**A table of band gaps for crystals with the rock-salt structure**

This table gives calculated values of band gaps for 6 crystals with the rock-salt structure. The calculations were done with revPBE in ABINIT 10.8.3. Note for beginners: the structures were not relaxed with the same method. That step was done beforehand with PBEsol. Bear in mind that the mean atomic mass needs no calculation of this kind, since it comes straight from the formula.

```
crystal  band gap (eV)  mean atomic mass (u)
TlCl              2.40                   120
TlBr              2.12                   142
TlF               2.08                   112
TlH               0.00                   103
SiC               0.00                    20
VN                0.00                    32
```

As a rule, crystals with a larger band gap also have a higher mean atomic mass, though there are exceptions. Compare TlCl with TlBr. Although TlCl has the larger band gap of the two (2.40 eV and 2.12 eV), its mean atomic mass of 120 u is lower than the 142 u of TlBr. Only one element differs along the series TlF 2.08 eV, TlCl 2.40 eV, TlBr 2.12 eV, each time taking the next element down the same group, but the band gap follows no single direction.